## The ionisation energy and minimum direct gap of sheets that contain sulfur

Using HSE06@PBE in GPAW, we obtain the ionisation energy and minimum direct gap of 8 sheets that contain sulfur. The table below lists the results. A relaxation with PBE+D3(BJ) provides the crystal structures used here.

| crystal | form | ionisation energy (eV) | minimum direct gap (eV) |
|---|---|---|---|
| Sb4Se3S3 | 3 layers | 5.32 | 0.513 |
| Bi4Te4SeS | single layer | 5.68 | 1.780 |
| ZnPS3 | 3 layers | 6.70 | 3.505 |
| Zr2HfS6 | 2 layers | 6.89 | 2.205 |
| ZrS2 | single layer | 6.94 | 2.876 |
| Hf2SnS6 | 2 layers | 7.10 | 2.498 |
| ZrHfSn2S8 | 2 layers | 7.16 | 2.553 |
| AgSO3F | single layer | 8.10 | 4.079 |

On the whole, the ionisation energy rises with the minimum direct gap, with some exceptions. Compared with Hf2SnS6, ZnPS3 has a larger minimum direct gap, 3.505 eV against 2.498 eV, but an ionisation energy that is lower, 6.70 eV against 7.10 eV. AgSO3F has the largest minimum direct gap in the table, 4.079 eV, and Sb4Se3S3 has the smallest, 0.513 eV.